This table gives calculated values of the maximum gap near the Fermi level and maximum atomic spin moment for 6 point defects in crystals that contain oxygen, with every calculation done in VASP 6.6.1 at the MS2 level. All calculations were done on structures that had previously been relaxed with PBEsol.

| crystal | crystal structure | defect | max. gap near the Fermi level (eV) | max. spin moment of an atom (μB) |
|---|---|---|---|---|
| CsAlO2 | Fd-3m | Zn-doped, cell of 32 atoms | 4.7 | 0.12 |
| ZnGeO3 | R3c | Zn-on-Ge antisite, cell of 40 atoms | 2.0 | 0.14 |
| Ni2SiO4 | spinel | Ga-doped, cell of 28 atoms | 1.7 | 1.65 |
| LaYAl2O6 | R32 | Pb-doped, cell of 40 atoms | 2.2 | 0.29 |
| Ti2MnNiO6 | R3 | V-doped, cell of 40 atoms | 0.5 | 1.65 |
| ScZnGaO4 | R3m | Ga vacancy, cell of 27 atoms | 2.5 | 0.33 |

Of all the crystals in the table, Zn-doped CsAlO2 has the largest maximum gap near the Fermi level at 4.7 eV, while V-doped Ti2MnNiO6 has the smallest maximum gap near the Fermi level at 0.5 eV. There is a tendency in the table for a larger maximum gap near the Fermi level to go together with a smaller maximum atomic spin moment, even if not every crystal fits it. The Ga vacancy in ScZnGaO4 does not follow this trend, however: its maximum gap near the Fermi level is larger than that of the Zn-on-Ge antisite in ZnGeO3 (2.5 eV against 2.0 eV), yet its maximum atomic spin moment, 0.33 μB, is larger than the 0.14 μB of the Zn-on-Ge antisite in ZnGeO3.